Comparing formation energy and volume per atom in crystals of four elements

We calculated the formation energy and volume per atom of 9 crystals of four elements with PBEsol, using SIESTA 5.4.2. The results are shown in the table below.

| crystal | formation energy (eV/atom) | volume per atom (Å³) |
|---|---|---|
| SrGeCO (P3m1) | 0.0787 | 19.0 |
| In2Ni2SnSb (P-4m2) | -0.1007 | 19.8 |
| Sr4Li4Al3Sn (P3m1) | -0.2368 | 27.5 |
| Al2InAs2N (Imm2) | -0.3566 | 19.9 |
| ScAlGa2N4 (Pm) | -1.2320 | 11.9 |
| ZrHf5C3N3 (Cm) | -1.6657 | 11.9 |
| Mg3ZnGe2O8 (R-3m) | -2.2884 | 10.3 |
| LaAl2FeO6 (Fm-3m) | -2.6294 | 10.2 |
| Sr3V2Br2O5 (I4/mmm) | -2.6829 | 16.4 |

There is a tendency in the table: where the volume per atom is larger, the formation energy is usually higher as well. It is a tendency, not a strict law, so some crystals may not follow it. We can see an exception when we compare Sr4Li4Al3Sn with SrGeCO. Sr4Li4Al3Sn has the larger volume per atom (27.5 Å³ against 19.0 Å³), and yet its formation energy of -0.2368 eV/atom is lower than the 0.0787 eV/atom of SrGeCO. Likewise, Sr3V2Br2O5 and Mg3ZnGe2O8 do not fit the tendency. The volume per atom of Sr3V2Br2O5 (16.4 Å³) is larger than that of Mg3ZnGe2O8 (10.3 Å³), while the formation energy of Sr3V2Br2O5 (-2.6829 eV/atom) is lower than the formation energy of Mg3ZnGe2O8 (-2.2884 eV/atom). Among these crystals, the volume per atom is largest for Sr4Li4Al3Sn, where it reaches 27.5 Å³. It is smallest for LaAl2FeO6, at 10.2 Å³.